### Table of volume per atom and density for crystals of three elements

We calculated the volume per atom and density of 15 crystals of three elements with PBEsol in VASP, and the table summarizes the results. Unlike the other columns, the mean atomic mass follows from the chemical formula and needs no calculation.

| crystal | structure | volume per atom (Å³) | mean atomic mass (u) | density (g/cm³) |
|---|---|---|---|---|
| CaSnCl6 | R-3m | 35.91 | 46.44 | 2.147 |
| KAsH6 | R-3m | 11.44 | 15.01 | 2.179 |
| CaClF | P4/nmm | 16.69 | 31.51 | 3.135 |
| Zn2PCl | R-3m | 17.69 | 49.30 | 4.627 |
| Ca2PtS3 | Cmmm | 21.85 | 61.90 | 4.704 |
| GaAlN2 | Cm | 10.92 | 31.18 | 4.740 |
| ScAl2As3 | P1 | 18.60 | 53.95 | 4.816 |
| K2AuH3 | R-3m | 14.67 | 46.37 | 5.248 |
| GaIn7As8 | F-43m | 27.48 | 92.05 | 5.563 |
| Ga2AsN | P1 | 16.27 | 57.09 | 5.827 |
| GeSb2Te4 | P2/m | 30.46 | 118.08 | 6.437 |
| GeSb4Te7 | P-3m1 | 30.53 | 121.07 | 6.585 |
| Cd2Sb3As | C2 | 25.35 | 110.84 | 7.260 |
| ZnCd2Te3 | P-3m1 | 25.60 | 112.17 | 7.276 |
| LaRhGe3 | I4mm | 19.39 | 91.94 | 7.874 |

The volume per atom ranges from 10.92 Å³ for GaAlN2 to 35.91 Å³ for CaSnCl6. The volume per atom and the mean atomic mass tend to go together in this table: a larger volume per atom usually comes with a higher mean atomic mass.

Compare CaSnCl6 with Cd2Sb3As. Although CaSnCl6 has the larger volume per atom (35.91 Å³ versus 25.35 Å³), its mean atomic mass of 46.44 u is lower than the 110.84 u of Cd2Sb3As. The mean volume per atom is 28.86 Å³ for the 3 crystals that contain tellurium and 19.69 Å³ for all others.